Entries: 6 crystals of space group Fmm2 that contain nitrogen. For each, density, lattice parameter b and lattice parameter a as calculated with PBEsol (GPAW).

```
crystal,density (g/cm³),b (Å),a (Å)
TaNb7N8,9.23,11.415,5.858
Na4P3C4N,1.67,10.541,8.326
Na4PC4N3,1.67,10.929,7.671
Rb2Ti2Ag2PN3,4.53,7.711,7.645
Rb2Ti2Au2PN3,5.14,8.796,6.517
Rb2Ti2Cu2PN3,4.24,7.345,7.332
```

The largest lattice parameter a belongs to Na4P3C4N (8.326 Å) and the smallest to TaNb7N8 (5.858 Å). Where the density is higher, the lattice parameter a is mostly smaller.

Exception: Rb2Ti2Ag2PN3 has the higher density (4.53 g/cm³ vs 4.24 g/cm³ for Rb2Ti2Cu2PN3), but its lattice parameter a is larger (7.645 Å vs 7.332 Å). Lattice parameter a along the group: Rb2Ti2Cu2PN3 7.332 Å, Rb2Ti2Ag2PN3 7.645 Å, Rb2Ti2Au2PN3 6.517 Å. Not monotonic. Whether every crystal listed here can be synthesized is not settled by calculations of this kind, and some are known only on paper.